The defect formation energy and outward shift of the neighbours given here for 21 silicon vacancies in crystals that contain silicon came from PBEsol calculations run in VASP.

\begin{tabular}{lrrrr}
\hline
crystal & crystal structure & defect & defect formation energy (eV) & mean outward shift of neighbours (Å) \\
\hline
Si5C & P3m1 & Si vacancy (site 1 of 5), cell of 23 atoms & 1.9 & -0.38 \\
Si10GeSn & Cm & Si vacancy (site 1 of 10), cell of 35 atoms & 2.2 & -0.32 \\
Si7Sn & P-43m & Si vacancy (next to 4 Si), cell of 31 atoms & 2.6 & -0.29 \\
Si11Sn & P-4m2 & Si vacancy (site 5 of 6), cell of 23 atoms & 3.1 & -0.15 \\
MgCuSi & P-62m & Si vacancy (next to 6 Cu and 3 Mg), cell of 26 atoms & 0.4 & -0.09 \\
Mn2FeSi & Heusler & Si vacancy, cell of 31 atoms & 4.2 & -0.09 \\
Ti2TaNbSi8 & Cm & Si vacancy (site 5 of 6), cell of 23 atoms & 0.0 & -0.07 \\
WMo2Si6 & C222 & Si vacancy (next to 4 Mo, 5 Si and 1 W), cell of 35 atoms & 1.6 & -0.06 \\
Nb2MoSi6 & C222 & Si vacancy (next to 3 Mo, 2 Nb and 9 Si), cell of 35 atoms & 2.4 & -0.05 \\
NiPtSi2 & P4mm & Si vacancy (next to 2 Ni, 4 Pt and 4 Si), cell of 31 atoms & 0.7 & -0.05 \\
Ti3TaSi4 & Pmmm & Si vacancy (site 1 of 2), cell of 31 atoms & 2.3 & -0.03 \\
MnSi & P2\_13 & Si vacancy, cell of 31 atoms & 2.4 & -0.03 \\
NbSi2 & P6\_222 & Si vacancy, cell of 26 atoms & 1.9 & -0.02 \\
RuMo3Si8 & Cmmm & Si vacancy (next to 3 Mo, 1 Ru and 4 Si), cell of 23 atoms & 1.8 & -0.01 \\
W2MoSi6 & Fmmm & Si vacancy (next to 3 Mo, 5 Si and 2 W), cell of 26 atoms & 3.0 & -0.01 \\
Pt4Si3Ge & Pmc2\_1 & Si vacancy (site 2 of 3), cell of 31 atoms & 1.4 & 0.00 \\
SrAg2Si2 & I4/mmm & Si vacancy, cell of 24 atoms & 1.6 & 0.06 \\
Zn2SiO4 & I-42d & Si vacancy, cell of 27 atoms & 14.7 & 0.16 \\
Si5GeC6 & P3m1 & Si vacancy (site 3 of 5), cell of 47 atoms & 7.3 & 0.27 \\
Si3Ge3N8 & Imm2 & Si vacancy (6-fold site), cell of 27 atoms & 8.8 & 0.39 \\
Si7C & Amm2 & Si vacancy (site 3 of 5), cell of 31 atoms & 1.9 & 0.59 \\
\hline
\end{tabular}

Knowing the outward shift of the neighbours of a crystal here gave no clear indication of its defect formation energy.

Defect energies were computed for neutral defects, with atoms exchanged with the pure elements.